Survey of mean nearest-neighbour distance, formation energy, band gap and density in crystals of space group R32

The table lists the mean nearest-neighbour distance, formation energy, band gap and density of 11 crystals of space group R32, calculated with r2SCAN in VASP 6.6.1.

| crystal | mean nearest-neighbour distance (Å) | formation energy (eV/atom) | band gap (eV) | density (g/cm³) |
|---|---|---|---|---|
| RbZn2BH2O3 | 1.634 | -1.47 | 4.701 | 3.6 |
| CdSiO3 | 1.892 | -2.03 | 2.358 | 6.1 |
| MgGeO3 | 1.927 | -2.34 | 3.807 | 5.0 |
| AlInO3 | 1.970 | -2.52 | 3.243 | 6.0 |
| LaLuAl2O6 | 1.980 | -3.62 | 5.395 | 7.4 |
| GaInO3 | 2.031 | -1.93 | 2.317 | 6.9 |
| LaYGa2O6 | 2.041 | -2.99 | 4.565 | 6.7 |
| LuYO3 | 2.212 | -3.87 | 4.846 | 7.3 |
| V3Cr3Si2 | 2.352 | -0.38 | 0.000 | 6.3 |
| Ta3Al2W3 | 2.609 | -0.14 | 0.000 | 14.6 |
| In5Au6Bi | 2.807 | -0.24 | 0.000 | 11.8 |

A larger mean nearest-neighbour distance generally goes with a higher density. Compare V3Cr3Si2 and LaLuAl2O6. The mean nearest-neighbour distance is larger for V3Cr3Si2 (2.352 Å) than for LaLuAl2O6 (1.980 Å), while the density is lower for V3Cr3Si2 (6.3 g/cm³) than for LaLuAl2O6 (7.4 g/cm³). The largest mean nearest-neighbour distance in the table belongs to In5Au6Bi (2.807 Å), the smallest to RbZn2BH2O3 (1.634 Å).